For 10 point defects in crystals that contain hafnium we have calculated the substitution energy, distance to the site's neighbours and density of states near the Fermi level with PBEsol, using VASP 6.6.1, and the results are collected in the following table.

| crystal | crystal structure | defect | substitution energy (eV) | mean distance to neighbours (Å) | DOS within 0.4 eV of the Fermi level (states/eV per atom) |
|---|---|---|---|---|---|
| Hf2Ta3NbC6 | P2/m | Pb-doped, cell of 24 atoms | 7.527 | 2.382 | 0.273 |
| Hf2Nb2CN3 | Pm | Ta-doped, cell of 32 atoms | 0.092 | 2.212 | 0.302 |
| Hf2Ti2CN3 | P4/mmm | B-doped, cell of 32 atoms | 0.620 | 2.223 | 0.345 |
| Hf3Rh3Si2Ge | P-6 | Ga-doped, cell of 27 atoms | 0.726 | 2.623 | 0.560 |
| Hf3CN2 | P-3m1 | O-doped, cell of 24 atoms | -1.115 | 2.324 | 0.264 |
| HfSnTe2S2 | Imma | Sb-doped, cell of 24 atoms | 1.111 | 2.959 | 0.335 |
| HfTi3N2 | Amm2 | O-doped, cell of 24 atoms | -1.383 | 2.103 | 0.498 |
| Zr3HfCN3 | P3m1 | B-doped, cell of 32 atoms | 1.356 | 2.316 | 0.271 |
| Hf4CN3 | Pm-3m | Sn-doped, cell of 32 atoms | 6.483 | 2.357 | 0.295 |
| HfTi2N3 | P-3m1 | Zr-doped, cell of 24 atoms | 0.178 | 2.209 | 0.357 |

The highest substitution energy in the table belongs to Pb-doped Hf2Ta3NbC6 (7.527 eV), the lowest to O-doped HfTi3N2 (-1.383 eV). On the whole, the substitution energy is higher where the distance to the site's neighbours is larger. This is a tendency, not a strict law. Compare Ga-doped Hf3Rh3Si2Ge with B-doped Zr3HfCN3. The distance to the site's neighbours is 2.623 Å for Ga-doped Hf3Rh3Si2Ge and 2.316 Å for B-doped Zr3HfCN3, so that of Ga-doped Hf3Rh3Si2Ge is larger. Even so, the substitution energy of Ga-doped Hf3Rh3Si2Ge, 0.726 eV, is lower than that of B-doped Zr3HfCN3, 1.356 eV.

The energies below are for neutral defects, with the pure elements serving as the source and sink of atoms.